Below are the product of resistivity and mean free path, elastic constant C44 and elastic constant C12 of 8 crystals of space group P6/mmm. All values come from calculations with PBEsol in the unnamed code.

```json
[
  {"crystal": "BaLi5", "resistivity × mean free path (×10⁻¹⁶ Ω m²)": 18.720, "C44 (GPa)": 4.7, "C12 (GPa)": 8.8},
  {"crystal": "SrGa2Pt3", "resistivity × mean free path (×10⁻¹⁶ Ω m²)": 15.504, "C44 (GPa)": 60.6, "C12 (GPa)": 75.4},
  {"crystal": "NaAu2", "resistivity × mean free path (×10⁻¹⁶ Ω m²)": 11.627, "C44 (GPa)": 11.2, "C12 (GPa)": 78.6},
  {"crystal": "Hf", "resistivity × mean free path (×10⁻¹⁶ Ω m²)": 13.621, "C44 (GPa)": 50.8, "C12 (GPa)": 81.9},
  {"crystal": "CaPd5", "resistivity × mean free path (×10⁻¹⁶ Ω m²)": 8.913, "C44 (GPa)": 59.2, "C12 (GPa)": 94.5},
  {"crystal": "In2Ni3Sn", "resistivity × mean free path (×10⁻¹⁶ Ω m²)": 11.592, "C44 (GPa)": 51.0, "C12 (GPa)": 113.2},
  {"crystal": "TiCu2", "resistivity × mean free path (×10⁻¹⁶ Ω m²)": 8.511, "C44 (GPa)": 43.5, "C12 (GPa)": 120.6},
  {"crystal": "VB2", "resistivity × mean free path (×10⁻¹⁶ Ω m²)": 7.078, "C44 (GPa)": 243.5, "C12 (GPa)": 125.5}
]
```

Of all entries, BaLi5 shows the largest product of resistivity and mean free path and VB2 the smallest, with 18.720 ×10⁻¹⁶ Ω m² and 7.078 ×10⁻¹⁶ Ω m² respectively. The product of resistivity and mean free path and the elastic constant C12 tend to move in opposite directions: crystals with a larger product of resistivity and mean free path mostly show a lower elastic constant C12. With a product of resistivity and mean free path of 13.621 ×10⁻¹⁶ Ω m², Hf exceeds NaAu2 (11.627 ×10⁻¹⁶ Ω m²) in this respect, yet the elastic constant C12 of Hf, 81.9 GPa, is higher than that of NaAu2, 78.6 GPa.